We calculated the Debye temperature and volume per atom of 12 elemental crystals with MACE-MPA-0, using MACE 0.3.16. The table collects the results.

\begin{tabular}{lrrr}
\hline
crystal & structure & elastic Debye temperature (K) & volume per atom (Å³) \\
\hline
Pb & fcc & 101 & 31.264 \\
Sb & Pm-3m & 202 & 29.967 \\
Zn & hcp & 238 & 15.183 \\
Li & R-3m & 360 & 19.968 \\
W & bcc & 372 & 15.999 \\
Al & P6\_3/mmc & 399 & 16.463 \\
Fe & fcc & 432 & 10.295 \\
Mo & bcc & 438 & 15.646 \\
Ni & fcc & 489 & 10.916 \\
Si & I4\_1/amd & 517 & 15.177 \\
Cr & bcc & 625 & 11.760 \\
C & Ia-3 & 2202 & 5.487 \\
\hline
\end{tabular}

Crystals with a larger volume per atom mostly have a lower Debye temperature. Al and Zn go against this. Al has the larger volume per atom, 16.463 Å³ to 15.183 Å³, while its Debye temperature of 399 K is higher than the 238 K of Zn. The Debye temperature ranges from 101 K for Pb up to 2202 K for C.